The following table gathers 18 crystals of space group P3m1, together with their maximum zone-centre phonon frequencies without LO shift as calculated at the PET-MAD-S 1.6 level in UPET. The mean atomic mass is included for comparison. It follows from the formula rather than from any calculation.

| crystal | max. phonon at Γ, no LO shift (cm⁻¹) | mean atomic mass (u) |
|---|---|---|
| Sc2Ga3BiN6 | 641.18 | 49.3 |
| Zr2Ta | 185.13 | 121.1 |
| TaNbCN | 703.18 | 75.0 |
| TaWSiC | 636.14 | 101.2 |
| InBSbN | 873.56 | 65.3 |
| Al6SbAs3P2 | 447.96 | 47.5 |
| Mg2Zn3PbTe6 | 281.22 | 101.5 |
| AlCuNF | 780.29 | 30.9 |
| NaPdPtSb | 223.70 | 111.6 |
| Al2GaAs2N | 588.11 | 47.9 |
| MgSiN2 | 1070.02 | 20.1 |
| Ga3P2N | 590.39 | 47.5 |
| Zr3Ge4Sn | 267.07 | 85.4 |
| MgPbS2 | 327.98 | 73.9 |
| Al3B3PN5 | 1191.85 | 17.9 |
| Ti2TaCu3 | 254.39 | 77.9 |
| Al3Cu4Ag3 | 316.70 | 65.9 |
| Hg2TeSe | 162.47 | 151.9 |

As for the maximum zone-centre phonon frequency without LO shift, the two ends of the range are marked by Al3B3PN5 with 1191.85 cm⁻¹ and by Hg2TeSe with 162.47 cm⁻¹. There is a general tendency in the table for the mean atomic mass to decrease as the maximum zone-centre phonon frequency without LO shift increases.

Not every pair follows the trend. Compare TaNbCN and Al6SbAs3P2: the maximum zone-centre phonon frequency without LO shift is 703.18 cm⁻¹ for TaNbCN and 447.96 cm⁻¹ for Al6SbAs3P2, while the mean atomic mass is 75.0 u and 47.5 u, so here the mean atomic mass is higher for the crystal whose maximum zone-centre phonon frequency without LO shift is higher. The 8 crystals that contain nitrogen have a mean maximum zone-centre phonon frequency without LO shift of 804.82 cm⁻¹, while the others average 310.28 cm⁻¹.

Calculations of this kind do not show whether all of these crystals can actually be made, and some of them exist only on paper.